Computed density of states near the Fermi level, maximum atomic spin moment and mean nearest-neighbour distance for a set of films with (110) faces

The density of states near the Fermi level, maximum atomic spin moment and mean nearest-neighbour distance in this table belong to 6 films with (110) faces and result from calculations with LDA in Quantum ESPRESSO.

```
crystal       crystal structure    film  DOS within 0.2 eV of the Fermi level (states/eV per atom)  max. spin moment of an atom (μB)  mean nearest-neighbour distance (Å)
TiMnCo2(110)            Heusler   8.0 Å                                                        0.7                               3.0                                2.381
MnCrGe2(110)            Heusler   4.1 Å                                                        0.8                               2.4                                2.529
MnS(110)              rock salt   5.1 Å                                                        0.9                               2.8                                2.267
MnGa(110)                P4/mmm  11.3 Å                                                        0.6                               2.5                                2.534
VAlFeCo(110)              F-43m   5.9 Å                                                        0.8                               0.0                                2.354
Co(110)                     fcc   7.4 Å                                                        1.0                               1.8                                2.322
```

As the density of states near the Fermi level rises, the mean nearest-neighbour distance tends to fall. Compare MnCrGe2(110) and TiMnCo2(110): the density of states near the Fermi level is 0.8 states/eV per atom for MnCrGe2(110) and 0.7 states/eV per atom for TiMnCo2(110), while the mean nearest-neighbour distance is 2.529 Å and 2.381 Å. So MnCrGe2(110) has the higher density of states near the Fermi level but a larger mean nearest-neighbour distance. Co(110) has the highest density of states near the Fermi level in the table, 1.0 states/eV per atom, and MnGa(110) has the lowest, 0.6 states/eV per atom.